**Crystals that contain copper: volume per atom and density**

For 8 crystals that contain copper, volume per atom and density were calculated with MACE-MPA-0, using MACE. The table gives the results. The mean atomic mass is not a calculated result. It follows from the formula.

```
crystal       structure  volume per atom (Å³)  density (g/cm³)  mean atomic mass (u)
Al2CoCu2           Imm2                 12.67              6.3                  48.0
Na2Cu2TeO6         C2/m                 13.11              4.6                  36.1
CuRh            WC type                 13.31             10.4                  83.2
MgCu               P4mm                 16.11              4.5                  43.9
TiCuSn           P6_3mc                 17.12              7.4                  76.7
LaCu2Si2         I4/mmm                 17.27              6.2                  64.4
La2CuAgGe4        P-4m2                 22.83              6.7                  92.5
NaCu2AuHg2I8       F222                 38.99              5.4                 126.0
```

Volume per atom and mean atomic mass tend to rise together. A larger volume per atom usually comes with a higher mean atomic mass. LaCu2Si2 and CuRh go against this. LaCu2Si2 has the larger volume per atom (17.27 Å³ against 13.31 Å³), yet its mean atomic mass is lower: 64.4 u against 83.2 u. NaCu2AuHg2I8 has the largest volume per atom in the table, 38.99 Å³. Al2CoCu2 has the smallest, 12.67 Å³. The volume per atom of Na2Cu2TeO6 (13.11 Å³) hardly differs from that of CuRh (13.31 Å³). Their mean atomic mass, at 36.1 u and 83.2 u, differs a good deal.

These results say nothing about whether each crystal can be made. A few exist only on paper.